Minimum direct gap and ionisation energy of selected films that contain tellurium

Calculation setup: LDA, code CP2K 2026.2. The table gives minimum direct gap and ionisation energy for 21 films that contain tellurium. Before these calculations, all crystal structures were relaxed with PBE.

```
crystal,crystal structure,film,minimum direct gap (eV),ionisation energy (eV)
ZnHg4Te5(100),I-4m2,4.6 Å,1.50,5.301
Ge2Sb2Te5(010),Cm,6.1 Å,0.73,4.834
Zn2Hg2TeSe2S(11-20),R3m,10.7 Å,0.76,5.532
MgTe(10-10),wurtzite,8.0 Å,2.32,6.181
P2Te3(010),Pnma,5.8 Å,0.46,4.969
Cd5Te3Se2(010),Cm,6.9 Å,1.40,5.595
Al2TeC(11-20),–,"7 Å, Te at the surface",0.81,4.798
Mg6Te2SeS3(10-10),P31m,19.2 Å,2.04,6.112
Na2Bi2TeS3(010),Cm,6.3 Å,0.38,4.758
BiSbTe2S(010),C2/m,8.4 Å,0.92,5.123
Zn3Cd2TeSe4(100),Imm2,8.5 Å,1.33,5.617
Cd3TeSe2(11-20),P3m1,9.0 Å,1.21,5.693
In2Te2S(010),Cm,4.3 Å,1.62,5.489
Zn4TeSeS2(010),Cm,6.1 Å,1.98,5.800
Al4TeSeC2(11-20),–,"7 Å, Se at the surface",0.87,5.000
Ge5Te3SeS(010),Cm,6.2 Å,0.79,5.180
CdSn2Te2Se(010),P2_1/m,6.6 Å,0.50,5.117
GaInTeSe(100),C2,12.7 Å,0.89,5.238
Ge5Te4S(010),Cm,8.3 Å,0.91,5.043
ZrGeTe4(110),Cmc2_1,7.7 Å,0.40,4.961
CdPbTeSe(11-20),R3m,8.7 Å,1.74,5.304
```

Of all entries, MgTe(10-10) has the largest minimum direct gap, at 2.32 eV. Na2Bi2TeS3(010) has the smallest, at 0.38 eV. In most cases, the crystal with the larger minimum direct gap also has the higher ionisation energy. Compare BiSbTe2S(010) with Zn2Hg2TeSe2S(11-20): minimum direct gap 0.92 eV against 0.76 eV, so BiSbTe2S(010) has the larger minimum direct gap. Its ionisation energy, 5.123 eV, is still lower than the 5.532 eV of Zn2Hg2TeSe2S(11-20). Splitting the table, the 4 crystals that contain germanium average 0.71 eV in minimum direct gap, against 1.22 eV for all others.